## Table of density and volume per atom for crystals that contain titanium

Here are 13 crystals that contain titanium with their density and volume per atom. The values come from MACE-MPA-0 calculations run in MACE. The mean atomic mass is simply taken from each formula and isn't part of the calculated results.

```
crystal        structure  mean atomic mass (u)  density (g/cm³)  volume per atom (Å³)
Ti2MnAl2FePd2      P-4m2                 59.17            7.100                13.838
Zr2TiPdSi4            Pm                 56.13            5.806                16.055
Ti2CrN3             Immm                 31.63            5.761                 9.116
LiTi2BiO6         P4/mmm                 40.76            5.744                11.784
TiTaV2O8              Pm                 38.22            5.713                11.110
CaLa2TiO6            R-3                 46.18            5.520                13.890
TiSiGe              P2/c                 49.53            5.459                15.067
Li2TiWO6            P4/m                 34.16            5.146                11.023
Ti4C3N              R-3m                 30.19            4.993                10.039
SrTiAl2O6         P4/mmm                 28.54            4.679                10.130
Sc4TiPN4              Cm                 31.47            4.239                12.328
La2TiFeO6           Amm2                 47.75            3.811                20.808
HfTi2SnO8           P3m1                 43.41            2.614                27.574
```

As a rule, though with exceptions, the mean atomic mass is higher where the volume per atom is larger. Compare HfTi2SnO8 and Ti2MnAl2FePd2: HfTi2SnO8 has a volume per atom of 27.574 Å³ and Ti2MnAl2FePd2 one of 13.838 Å³, so HfTi2SnO8 has the larger volume per atom. Its mean atomic mass is lower, though: 43.41 u for HfTi2SnO8, 59.17 u for Ti2MnAl2FePd2.